## How crystals of space group P6_3mc that contain carbon compare in lattice parameter c, transverse speed of sound and elastic constant C12

Here are 8 crystals of space group P6_3mc that contain carbon with their lattice parameter c, transverse speed of sound and elastic constant C12. Every value comes from a MACE-MPA-0+D3(BJ) calculation run in MACE 0.3.16.

| crystal | c (Å) | transverse speed of sound (km/s) | C12 (GPa) |
|---|---|---|---|
| YAlCO | 10.4631 | 4.568 | 98.75 |
| TiSiC2 | 10.8053 | 3.894 | 189.54 |
| YGaCO | 10.6763 | 3.504 | 89.92 |
| YScCO | 11.3275 | 3.487 | 97.37 |
| NbAlC2 | 10.5312 | 3.086 | 112.61 |
| YInCO | 11.4546 | 2.969 | 95.17 |
| NbInC2 | 11.7214 | 2.437 | 91.53 |
| NbTlC2 | 12.0775 | 1.644 | 47.60 |

Of all the crystals here, NbTlC2 has the largest lattice parameter c (12.0775 Å) and YAlCO the smallest (10.4631 Å). The transverse speed of sound generally moves against the lattice parameter c. Crystals with a larger lattice parameter c mostly show a lower transverse speed of sound, even if not all of them do. Compare TiSiC2 with NbAlC2. TiSiC2 has a larger lattice parameter c, 10.8053 Å against 10.5312 Å, and still its transverse speed of sound, at 3.894 km/s, is higher than that of NbAlC2, at 3.086 km/s. Swap one element for the next one down its group, and the lattice parameter c goes up every time: YAlCO 10.4631 Å, YGaCO 10.6763 Å, YInCO 11.4546 Å.